The following table contains calculated values of density, minimum direct gap and volume per atom for 12 crystals of space group P6_3/mmc. The calculations were carried out in the unnamed code with r2SCAN. The column of mean atomic mass was not produced by the calculations. It is simply worked out from the formula.

```
crystal,mean atomic mass (u),density (g/cm³),minimum direct gap (eV),volume per atom (Å³)
LuAuO2,101,10.7,2.97,15.619
AlBiO3,57,7.4,2.02,12.799
Ga2O3,37,6.1,2.85,10.189
Zn4GaInO7,43,6.1,1.54,11.760
BaPtS3,86,6.0,1.17,23.839
Cs2O,94,5.1,1.75,30.767
ScGaO3,33,4.9,3.69,10.992
BaPdS3,68,4.8,0.57,23.291
BaSnS3,70,4.5,0.93,26.146
NaLiSe2,47,3.5,0.87,22.291
ScAl3C3,23,3.3,1.72,11.580
NaLiO2,15,2.5,2.88,10.294
```

As a rule, crystals with a higher mean atomic mass are seen to have a larger volume per atom as well, although there are exceptions. An exception to this tendency is formed by LuAuO2 and BaSnS3. The mean atomic mass of LuAuO2 is higher (101 u against 70 u), yet its volume per atom (15.619 Å³) is smaller than that of BaSnS3 (26.146 Å³). Another exception is seen when Ga2O3 is compared with ScAl3C3. Although the mean atomic mass of Ga2O3 is higher (37 u versus 23 u), the volume per atom of Ga2O3 is smaller, with 10.189 Å³ against 11.580 Å³. A mean volume per atom of 24.425 Å³ is found for the 3 crystals that contain barium, and one of 15.143 Å³ for all the others. The smallest volume per atom in this set, 10.189 Å³, belongs to Ga2O3, and the largest volume per atom, 30.767 Å³, belongs to Cs2O.